**Calculated electron affinity, mean nearest-neighbour distance, surface energy and band gap of films that contain zinc**

PBE calculations performed in VASP 6.6.1 provide the electron affinity, mean nearest-neighbour distance, surface energy and band gap of the 19 films that contain zinc collected here.

```
crystal              crystal structure    film  electron affinity (eV)  mean nearest-neighbour distance (Å)  surface energy (J/m²)  band gap (eV)
MgZnSeS(11-20)                    P3m1  12.1 Å                   3.695                               2.4019                  0.294           2.35
MgZnTe2(11-20)                    P3m1   6.7 Å                   3.310                               2.6687                  0.249           2.28
ZnCdTe2(11-20)                     R3m   4.5 Å                   3.341                               2.6529                  0.155           2.10
Mg3Zn2O5(110)                   I4/mmm   6.4 Å                   2.984                               2.1199                  0.757           2.07
Zn4CdTe2S3(11-20)                  R3m   6.2 Å                   3.772                               2.3892                  0.234           1.87
Zn3SO2(100)                       Imm2   5.2 Å                   4.125                               1.9868                  0.573           1.86
Zn2SeS(010)                     Pmc2_1  13.7 Å                   4.033                               2.3760                  0.304           1.66
ZnCd3Te2Se2(010)                    Cm   6.6 Å                   3.949                               2.6078                  0.227           1.49
Zn3Cd2Te3Se2(11-20)                R3m   8.7 Å                   3.970                               2.5781                  0.183           1.48
MgZn2HgO4(11-20)                  P3m1   5.0 Å                   4.419                               1.9446                  0.698           1.21
ZnAg2SiSe4(100)                    I-4  12.0 Å                   4.544                               2.3819                  0.346           1.20
MgZnO2(110)                     P4/mmm   8.6 Å                   3.425                               2.1328                  0.715           1.18
ZnAs(010)                         Pbca   3.7 Å                   3.601                               2.4335                  0.371           1.13
ZnGeN2(100)                     Pna2_1   8.3 Å                   4.413                               1.8507                  1.498           1.09
ZnHg2Te2Se(100)                  I-4m2   9.0 Å                   4.433                               2.6563                  0.145           0.67
ZnO(001)                     rock salt   6.5 Å                   4.525                               2.1511                  0.595           0.64
ZnP2(001)                       P2_1/c  11.2 Å                   4.797                               2.2254                  0.665           0.35
ZnSnN2(11-20)                      R3m   5.1 Å                   4.993                               1.9823                  1.216           0.25
ZnSiN2(11-20)                     R-3m   7.1 Å                   4.381                               1.9104                  1.981           0.19
```

A higher surface energy is, for most entries, accompanied by a smaller mean nearest-neighbour distance. MgZnTe2(11-20) and Zn3Cd2Te3Se2(11-20) run counter to this tendency. With 0.249 J/m², MgZnTe2(11-20) has a higher surface energy than Zn3Cd2Te3Se2(11-20) with 0.183 J/m², but a larger mean nearest-neighbour distance: 2.6687 Å compared with 2.5781 Å. The highest surface energy in the table belongs to ZnSiN2(11-20) (1.981 J/m²), the lowest surface energy to ZnHg2Te2Se(100) (0.145 J/m²). Among the entries, 3 crystals contain nitrogen. Their mean surface energy is 1.565 J/m², against 0.407 J/m² for the rest of the table.